Calculated minimum direct gaps for crystals of three elements

Using r2SCAN+rVV10 in VASP, the minimum direct gaps were calculated for 10 crystals of three elements, and the results are tabulated below. Before the calculations, the structures were relaxed using r2SCAN+D3(BJ). Mean atomic masses are taken from the formulae, not from the calculations.

```
crystal,mean atomic mass (u),minimum direct gap (eV)
GeSeS (C2/m),61.22,0.49
GaInTe2 (P6_3mc),109.94,0.63
GaTlS2 (P-6m2),84.56,0.71
Mo2TeSe3 (Imm2),92.74,0.97
ZrSn3S8 (P2/m),58.65,1.35
MgSnO2 (P4mm),43.75,2.41
H3SeC4 (P2_1/c),16.25,2.59
AlB7N8 (Imm2),13.42,3.23
SrCaBr4 (P4/nmm),74.55,4.03
AlHO2 (Cmc2_1),15.00,6.19
```

Values of minimum direct gap range from 0.49 eV for GeSeS to 6.19 eV for AlHO2. On the whole, the mean atomic mass falls as the minimum direct gap rises. Mo2TeSe3 and GeSeS run against this: Mo2TeSe3 has the larger minimum direct gap (0.97 eV against 0.49 eV), yet its mean atomic mass is higher, 92.74 u against 61.22 u. Another exception is SrCaBr4. Although it has a larger minimum direct gap than MgSnO2 (4.03 eV compared with 2.41 eV), its mean atomic mass of 74.55 u is higher than the 43.75 u found for MgSnO2. Averaged over the 3 crystals that contain sulfur, the minimum direct gap is 0.85 eV. The remaining crystals average 2.86 eV.